Crystals that contain sulfur and their mean nearest-neighbour distance and density of states near the Fermi level

Below you'll find mean nearest-neighbour distance and density of states near the Fermi level for 10 crystals that contain sulfur. These are calculated values. I used tblite with GFN1-xTB. The mean atomic mass follows from the formula alone. The calculations don't give it.

| crystal | structure | mean atomic mass (u) | mean nearest-neighbour distance (Å) | DOS within 0.2 eV of the Fermi level (states/eV per atom) |
|---|---|---|---|---|
| Ti2SeS | Imm2 | 51.7 | 2.58 | 2.71 |
| Ti3SeS2 | P-6m2 | 47.8 | 2.56 | 2.54 |
| TiS | WC type | 40.0 | 2.54 | 2.06 |
| TiS2 | fluorite | 37.3 | 2.55 | 1.42 |
| TiMoS4 | Cmmm | 45.3 | 2.38 | 1.37 |
| CoMo2S4 | C2/m | 54.2 | 2.38 | 0.74 |
| NbWMoS6 | Cm | 62.8 | 2.42 | 0.65 |
| NbMo2Se3S3 | P3m1 | 68.7 | 2.49 | 0.57 |
| Nb2Mo2Se5S | Pm | 80.5 | 2.57 | 0.49 |
| WS2 | P4_2/mnm | 82.7 | 2.36 | 0.28 |

For density of states near the Fermi level, Ti2SeS is at the top with 2.71 states/eV per atom. WS2 is at the bottom with 0.28 states/eV per atom. Mean atomic mass and density of states near the Fermi level tend to go opposite ways. Where the mean atomic mass is higher, the density of states near the Fermi level is usually lower. Compare Ti2SeS with TiS2. Ti2SeS has a higher mean atomic mass (51.7 u against 37.3 u). Its density of states near the Fermi level, though, is higher: 2.71 states/eV per atom against 1.42 states/eV per atom. Group the crystals by whether they contain titanium. The 5 that do have a mean density of states near the Fermi level of 2.02 states/eV per atom. The others come to 0.55 states/eV per atom.